The table covers 11 crystals of space group R3m that contain carbon. Its columns give the lattice parameter a, density and formation energy, computed with PET-MAD-S 1.6+D3(BJ) in UPET. Bear in mind that the mean atomic mass is not a computed value. The formula fixes it.

```
crystal,a (Å),density (g/cm³),formation energy (eV/atom),mean atomic mass (u)
SiC,3.070,3.3,-0.3641,20.05
TiSi4C5,3.110,3.4,-0.3028,22.03
Si6SnC7,3.145,4.0,-0.1177,26.52
Si4SnC5,3.173,4.3,-0.0242,29.11
TiSiC2,3.175,3.6,-0.2246,24.99
VAlC2,3.242,3.6,0.0642,25.49
ZrSiC2,3.311,4.5,-0.0478,35.83
SiSnC2,3.322,5.4,0.3421,42.70
SiPbC2,3.382,7.7,0.8240,64.83
Al2CS,3.430,2.7,-0.6328,24.51
SiPbCS,3.546,5.3,0.3782,69.84
```

Compare the mean atomic mass with the lattice parameter a. In most cases the crystal whose mean atomic mass is higher also has the larger lattice parameter a. Compare Si4SnC5 and Al2CS. Si4SnC5 has the higher mean atomic mass, 29.11 u against 24.51 u. But its lattice parameter a, 3.173 Å, is smaller than the 3.430 Å of Al2CS. Of all the crystals here, SiPbCS has the largest lattice parameter a: 3.546 Å. At the other end sits SiC, with 3.070 Å.